This entry collects 17 crystals that contain nitrogen. For each one, the elastic constant C13, formation energy, transverse speed of sound and shear modulus were calculated with PET-OMat-S, and the runs were done in UPET.

```
crystal     structure  C13 (GPa)  formation energy (eV/atom)  transverse speed of sound (km/s)  shear modulus (GPa)
YTi2N        P6_3/mmc       36.9                      −0.782                               2.6                32.39
CrFeN2          P-4m2      174.4                      −0.355                               2.8                44.29
ScAl2In3N6       P31m       85.6                      −0.682                               3.6                69.15
Hf2NCl          P-6m2       47.5                      −1.030                               2.6                77.19
HfRuN2          P-3m1      221.1                      −0.489                               2.7                82.42
ZrCrN2            P-6      101.6                      −0.894                               3.9                96.64
TiNb4CN4          R3m      221.8                      −1.019                               3.9               115.89
Hf3W3CN5         P3m1      231.2                      −0.796                               2.8               118.75
ZrHf2MoN4        P3m1      185.0                      −1.155                               3.4               120.27
YScAl2N4          R3m       73.1                      −1.389                               5.1               124.81
YSc2AlN4       I4/mmm      118.5                      −1.577                               5.3               130.63
Ti4NbCrN6       P-3m1      178.2                      −1.417                               4.7               134.74
TiNb2CN2        P-3m1      194.6                      −1.081                               4.4               136.65
Hf2Ti2NbN5        R3m      198.1                      −1.612                               3.8               139.34
ZrAlN2          P-3m1       63.8                      −1.193                               5.1               145.44
Hf5CN4           R-3m      166.0                      −1.672                               3.3               147.75
ZrHf2CN2         P3m1      139.8                      −1.577                               3.7               151.45
```

The shear modulus mostly runs against the formation energy. Crystals whose formation energy is higher generally show a lower shear modulus. ZrAlN2 runs against this trend. Its formation energy is higher than that of YSc2AlN4 (−1.193 eV/atom against −1.577 eV/atom), yet its shear modulus is higher (145.44 GPa against 130.63 GPa). A mean shear modulus of 134.10 GPa is found for the 5 crystals that contain carbon, against 99.78 GPa for the remaining ones.